# Computed maximum atomic spin moment and gap between filled and empty levels of point defects in crystals that contain potassium

We calculated the maximum atomic spin moment and gap between filled and empty levels of 7 point defects in crystals that contain potassium with HSE06. The runs were done in VASP. The table below collects the results. Structural relaxation preceded these calculations and used PBE.

| crystal | crystal structure | defect | max. spin moment of an atom (μB) | gap between filled and empty levels (eV) |
|---|---|---|---|---|
| KNiF3 | cubic perovskite | 16.7% O | 1.9 | 0.785 |
| K2PtCl4 | P4/mmm | Se-doped, cell of 28 atoms | 0.4 | 1.478 |
| KNaLi2Se2 | P4mm | 6.25% P, +1% biaxial strain in the (001) plane | 0.3 | 1.223 |
| RbKH2 | R-3m | Rb vacancy, cell of 27 atoms | 0.1 | 0.171 |
| K2CaC2O6 | R-3m | Ba-doped, cell of 44 atoms | 0.0 | 0.000 |
| K2NaCl3 | P-3m1 | Cl vacancy (next to 3 K and 3 Na), −1.2% biaxial strain in the (0001) plane, cell of 23 atoms | 0.0 | 0.473 |
| KBr | R-3m | 6.25% Ba, −2.4% biaxial strain in the (111) plane | 0.0 | 0.000 |

A larger gap between filled and empty levels usually goes with a larger maximum atomic spin moment in this set. Se-doped K2PtCl4 and KNiF3 with 16.7% O form an exception. Se-doped K2PtCl4 leads in gap between filled and empty levels, with 1.478 eV against 0.785 eV. Its maximum atomic spin moment is smaller nonetheless, with 0.4 μB against 1.9 μB.